## Minimum direct gap and electron affinity of films with (010) faces

The table below lists the minimum direct gap and electron affinity of 9 films with (010) faces, all calculated with PBEsol+D3(BJ) in SIESTA 5.4.2. The crystal structures had been relaxed with PBEsol before these calculations.

| crystal | crystal structure | film | minimum direct gap (eV) | electron affinity (eV) |
|---|---|---|---|---|
| GaIn3N4(010) | Cm | 8.6 Å | 0.609 | 4.71 |
| Al2B2SbAs3(010) | Cm | 9.3 Å | 0.681 | 4.37 |
| Mg3ZnO4(010) | C2/m | 4.5 Å | 0.701 | 3.29 |
| Na3AlGeSe(010) | Ima2 | 20.6 Å | 0.716 | 1.64 |
| Cd2SeS(010) | Pmc2_1 | 7.3 Å | 1.498 | 4.16 |
| In2Ag3BiO6(010) | C2/m | 15.3 Å | 1.648 | 3.42 |
| SiGeO4(010) | Cmmm | 9.2 Å | 1.979 | 5.57 |
| ZnCd3Se4(010) | Cm | 6.3 Å | 2.071 | 3.74 |
| Si2N2O(010) | Cmc2_1 | 11.0 Å | 3.202 | 3.48 |

The largest electron affinity belongs to SiGeO4(010) (5.57 eV). The smallest electron affinity belongs to Na3AlGeSe(010) (1.64 eV). In this table the minimum direct gap and the electron affinity are not related in any clear way. If we split the table, the 3 crystals that contain selenium come to a mean electron affinity of 3.18 eV, compared with 4.14 eV for the others.